## Effective electron mass and density of crystals that contain lanthanum

The table below lists the effective electron mass and density of 17 crystals that contain lanthanum, calculated with vdW-DF-cx in SIESTA 5.4.2.

| crystal | electron mass (mₑ) | density (g/cm³) |
|---|---|---|
| K3LaCl6 (Fm-3m) | 0.50 | 2.12 |
| K3LaBr6 (Fm-3m) | 0.43 | 2.88 |
| LaYAl2S6 (R32) | 0.78 | 3.96 |
| LaSbO3 (R3m) | 0.88 | 4.96 |
| LaSc2AlO6 (R3) | 3.38 | 5.09 |
| NaLaMgMoO6 (F-43m) | 0.98 | 5.22 |
| LaCuO2 (R-3m) | 0.74 | 5.38 |
| LaYAl2Se6 (R32) | 0.73 | 5.39 |
| LaY3I4O4 (I4mm) | 1.42 | 5.66 |
| RbLaMgMoO6 (F-43m) | 1.01 | 5.83 |
| La3YI4O4 (I4mm) | 0.92 | 5.93 |
| LaIO (P4/nmm) | 0.88 | 6.09 |
| La3Si2N3O4 (Immm) | 0.48 | 6.77 |
| La2AlInO6 (R-3) | 0.64 | 6.83 |
| LiLa4CuO8 (Cmmm) | 2.61 | 6.90 |
| LaAl2BiO6 (P4_2/mcm) | 0.48 | 7.59 |
| LaAl2BiO6 (P4/nbm) | 0.59 | 7.59 |

The crystals La3Si2N3O4 and LiLa4CuO8 have nearly the same density, 6.77 g/cm³ and 6.90 g/cm³, yet their effective electron mass differs clearly, at 0.48 mₑ for La3Si2N3O4 and 2.61 mₑ for LiLa4CuO8. In this table, the density and the effective electron mass show no clear relation to each other. For the 13 crystals that contain oxygen, the mean density is 6.14 g/cm³, and for all the others it is 3.59 g/cm³.

Whether all of these crystals can be made is not something calculations of this kind reveal, and some exist only on paper.